What you see in the table are the work function, band gap and mean nearest-neighbour distance of 10 films with (110) faces that contain selenium, calculated with PBE using the unnamed code.

```
crystal          crystal structure                     film  work function (eV)  band gap (eV)  mean nearest-neighbour distance (Å)
PbSe(110)                rock salt                    6.6 Å                 4.4           0.00                                 3.03
In2TeSe(110)                P4/mmm                    9.2 Å                 4.3           0.00                                 2.92
Cd2TeSe(110)                     –   8 Å, Te at the surface                 4.7           0.00                                 2.81
Sb4Te3Se3(110)                C2/m                   10.5 Å                 5.1           0.00                                 2.77
CdSe(110)                        –   8 Å, Se at the surface                 5.0           0.00                                 2.69
Ag5Te2Se3(110)                   –  10 Å, Te at the surface                 5.4           0.00                                 2.60
Ag5Se3Br2(110)                   –  10 Å, Br at the surface                 5.8           0.00                                 2.56
AgSe(110)                        –  10 Å, Se at the surface                 5.8           0.00                                 2.54
Ag5Se3S2(110)                    –   10 Å, S at the surface                 5.9           0.00                                 2.46
Hf3V3Se4O8(110)                  –   7 Å, Se at the surface                 5.4           0.00                                 2.05
```

In general, a larger work function comes with a smaller mean nearest-neighbour distance in this table, with some exceptions. Not every pair fits. For Ag5Se3Br2(110) the work function is 5.8 eV and for Hf3V3Se4O8(110) it is 5.4 eV, so Ag5Se3Br2(110) is ahead there. Its mean nearest-neighbour distance, however, is larger: 2.56 Å for Ag5Se3Br2(110), 2.05 Å for Hf3V3Se4O8(110).